## Young's modulus and bulk modulus of crystals of space group Fmmm

For 6 crystals of space group Fmmm we calculated the Young's modulus and bulk modulus with PET-OMat-S, running UPET 0.3.1, and the results are summarised below.

| crystal | Young's modulus (GPa) | bulk modulus (GPa) |
|---|---|---|
| TaW2Si6 | 356.1 | 201.25 |
| AlW2 | 232.9 | 212.32 |
| Fe4Ni | 156.2 | 150.52 |
| MnCo2 | 139.0 | 122.83 |
| Pb4Te2SeS | 52.3 | 43.08 |
| Ba2CrCuF8 | 38.5 | 53.45 |

Crystals with a higher bulk modulus tend to have a higher Young's modulus as well. The tendency does not hold for AlW2 against TaW2Si6: the bulk modulus is higher for AlW2 (212.32 GPa against 201.25 GPa), whereas its Young's modulus is lower (232.9 GPa against 356.1 GPa). AlW2 has the highest bulk modulus in the table (212.32 GPa), and Pb4Te2SeS the lowest bulk modulus (43.08 GPa).